The data cover 8 crystals that contain aluminium. For each one the table gives the density, formation energy and mean nearest-neighbour distance. We calculated them with r2SCAN, using the unnamed plane-wave code.

```
crystal	density (g/cm³)	formation energy (eV/atom)	mean nearest-neighbour distance (Å)
HfAlC2 (P-6m2)	7.16	-0.15	2.15
La3LuAl4O12 (Im-3m)	6.99	-3.56	2.03
SrHfAl2O6 (R32)	6.79	-3.28	1.95
TiNb2Al5Co4 (Pm)	6.12	-0.24	2.57
Al8NiCuW2 (P4/mmm)	5.61	-0.19	2.55
ScHf3Al12 (P4mm)	5.53	-0.45	2.82
Y2Sc3AlN6 (C2)	4.84	-1.85	2.17
BaAl2 (P4/nmm)	3.59	-0.29	3.00
```

Among these crystals, the mean nearest-neighbour distance of BaAl2 is largest, at 3.00 Å. The mean nearest-neighbour distance of SrHfAl2O6 is smallest, at 1.95 Å. The table shows a trend. Where the density is higher, the mean nearest-neighbour distance is mostly smaller. Compare HfAlC2 and SrHfAl2O6. HfAlC2 has the higher density, 7.16 g/cm³ against 6.79 g/cm³. But its mean nearest-neighbour distance is larger, 2.15 Å against 1.95 Å. TiNb2Al5Co4 and Y2Sc3AlN6 also break the trend. Density: 6.12 g/cm³ for TiNb2Al5Co4, 4.84 g/cm³ for Y2Sc3AlN6. Mean nearest-neighbour distance: 2.57 Å for TiNb2Al5Co4, 2.17 Å for Y2Sc3AlN6. So TiNb2Al5Co4 has the higher density but the larger mean nearest-neighbour distance.